### The Young's modulus, transverse speed of sound and lattice parameter b of crystals of space group P-1

Using PET-MAD-S 1.6 in UPET, the Young's modulus, transverse speed of sound and lattice parameter b were calculated for 12 crystals of space group P-1, and these values make up the table below. The column for mean atomic mass follows from the formula alone and is therefore not a calculated result.

| crystal | Young's modulus (GPa) | mean atomic mass (u) | transverse speed of sound (km/s) | b (Å) |
|---|---|---|---|---|
| RbKAs2F12 | 28 | 31 | 1.8 | 4.90 |
| KTlAs2F12 | 26 | 39 | 1.5 | 4.91 |
| AgGeF6 | 41 | 37 | 1.9 | 5.06 |
| AlAuPt2F12 | 39 | 53 | 1.5 | 5.27 |
| AlAgPt2F12 | 46 | 47 | 1.7 | 5.28 |
| AlCuPt2F12 | 62 | 44 | 2.0 | 5.34 |
| HfSiGePbO8 | 280 | 51 | 3.7 | 5.52 |
| Hf2NbVN4 | 340 | 70 | 3.5 | 6.22 |
| TaNbW2Si8 | 359 | 72 | 4.2 | 6.45 |
| TaVS5 | 118 | 56 | 3.2 | 6.86 |
| VCdBiO6 | 103 | 52 | 2.5 | 6.94 |
| Zr3HfSi8 | 225 | 56 | 4.1 | 7.32 |

When only one element is changed down a group, as in AlCuPt2F12 2.0 km/s, AlAgPt2F12 1.7 km/s, AlAuPt2F12 1.5 km/s, the transverse speed of sound goes down at every step. The transverse speed of sound and the Young's modulus appear to be linked, since a higher transverse speed of sound generally comes with a higher Young's modulus in this set. An example that breaks the trend is Zr3HfSi8, whose transverse speed of sound of 4.1 km/s is higher than the 3.5 km/s of Hf2NbVN4, but whose Young's modulus of 225 GPa is lower than the 340 GPa of Hf2NbVN4. The 3 crystals that contain silicon have a mean transverse speed of sound of 4.0 km/s, compared with 2.2 km/s for the rest.